Calculated formation energy and density of crystals of space group Pnma

Below are calculated values of the formation energy and density for 12 crystals of space group Pnma. The method is PBEsol, and the program is VASP 6.6.1. Unlike the other columns, the mean atomic mass comes from the formula alone.

```
crystal  formation energy (eV/atom)  density (g/cm³)  mean atomic mass (u)
ZrIn                          -0.24            7.579                103.02
WS2                           -0.35            7.777                 82.65
HfVC                          -0.48            9.889                 80.48
SrHgO2                        -1.63            8.521                 80.05
SnPbO3                        -1.50            9.195                 74.78
ZrRuP                         -1.21            8.258                 74.42
CuAgS                         -0.12            6.631                 67.83
MoSiGe                        -0.36            7.386                 65.55
Zr2CN                         -1.32            7.040                 52.12
EuH2                          -0.66            6.886                 51.33
SrZnO2                        -2.18            5.641                 46.25
Zr2N2O                        -2.23            6.795                 45.29
```

- The density ranges from 5.641 g/cm³ for SrZnO2 to 9.889 g/cm³ for HfVC.
- In most cases, a higher density goes with a higher mean atomic mass.
- SnPbO3 and ZrIn go against this tendency. The density of SnPbO3 is higher, 9.195 g/cm³ against 7.579 g/cm³. Yet its mean atomic mass is lower, 74.78 u against 103.02 u.
- ZrIn is less dense than SnPbO3, although its atoms are heavier. Its atoms take up more room: 22.570 Å³ against 13.505 Å³. This explains the difference, since density is mean atomic mass over volume per atom.
- Likewise, SrHgO2 has a higher density than WS2 (8.521 g/cm³ and 7.777 g/cm³). Its mean atomic mass does not follow. It is lower, with 80.05 u for SrHgO2 and 82.65 u for WS2.
- The atoms of WS2 occupy more space than those of SrHgO2, at 17.648 Å³ against 15.601 Å³ per atom. This outweighs their greater mass. So WS2 is the less dense crystal.